Table of minimum direct gap, electron affinity and ionisation energy for films with (11-20) faces that contain tellurium

Calculations with SCAN in VASP were carried out for 10 films with (11-20) faces that contain tellurium, and the resulting minimum direct gap, electron affinity and ionisation energy are tabulated below. The calculations were based on structures previously relaxed with PBEsol.

\begin{tabular}{lrrrrr}
\hline
crystal & crystal structure & film & minimum direct gap (eV) & electron affinity (eV) & ionisation energy (eV) \\
\hline
Zn2Cd2TeS3(11-20) & – & 8 Å, Te at the surface & 2.60 & 3.477 & 6.1 \\
MgZn2Te3(11-20) & P3m1 & 8.7 Å & 2.42 & 3.202 & 5.6 \\
CdTe(11-20) & wurtzite & 6.9 Å & 2.13 & 3.521 & 5.6 \\
Zn2TeSe(11-20) & P3m1 & 10.3 Å & 2.06 & 3.501 & 5.6 \\
SnPbTeSe(11-20) & R3m & 4.4 Å & 1.30 & 3.529 & 4.8 \\
SnPbTeS(11-20) & R3m & 8.6 Å & 1.10 & 3.646 & 4.6 \\
NaSbTeSe(11-20) & R3m & 10.6 Å & 0.98 & 3.770 & 4.7 \\
Sn2TeS(11-20) & R-3m & 8.5 Å & 0.86 & 3.834 & 4.6 \\
GeTe(11-20) & R3m & 10.4 Å & 0.61 & 4.319 & 4.8 \\
GeSn2Te2Se(11-20) & P3m1 & 6.4 Å & 0.60 & 4.233 & 4.6 \\
\hline
\end{tabular}

A tendency is seen for the minimum direct gap to be smaller in crystals whose electron affinity is larger. This does not hold for Zn2Cd2TeS3(11-20) and MgZn2Te3(11-20). The electron affinity of Zn2Cd2TeS3(11-20) is larger, 3.477 eV against 3.202 eV, while its minimum direct gap is larger, 2.60 eV against 2.42 eV.

For CdTe(11-20) and SnPbTeSe(11-20), the electron affinity is almost the same (3.521 eV, 3.529 eV), whereas the minimum direct gap is clearly different (2.13 eV, 1.30 eV). A mean minimum direct gap of 2.36 eV is found for the 3 crystals that contain zinc, compared with 1.08 eV for the rest.